The table lists ionisation energy, electron affinity and minimum direct gap for 10 sheets that contain selenium. All values were calculated with r2SCAN+D3(BJ)-ATM in the unnamed plane-wave code.

| crystal | form | ionisation energy (eV) | electron affinity (eV) | minimum direct gap (eV) |
|---|---|---|---|---|
| HfTeSe | single layer | 4.970 | 4.72 | 1.00 |
| MoTeSe | 3 layers | 5.052 | 3.91 | 1.28 |
| WMoSe4 | 2 layers | 5.281 | 3.88 | 1.53 |
| InSe | 2 layers | 5.923 | 4.41 | 1.54 |
| MoSeS | 2 layers | 5.471 | 4.14 | 1.64 |
| ZrHf2Se6 | single layer | 5.927 | 5.00 | 1.65 |
| W2SeS3 | 2 layers | 5.694 | 4.13 | 1.79 |
| WSeS | single layer | 5.569 | 3.75 | 1.82 |
| Y2Te2Se | single layer | 6.165 | 4.83 | 1.98 |
| GaSe | 2 layers | 5.717 | 3.65 | 2.09 |

Sort the rows by ionisation energy, and the minimum direct gap mostly rises along with it. One exception is InSe. Its ionisation energy is higher than that of WSeS, 5.923 eV against 5.569 eV. Yet its minimum direct gap is smaller, 1.54 eV against 1.82 eV. The ionisation energy ranges from 4.970 eV for HfTeSe to 6.165 eV for Y2Te2Se.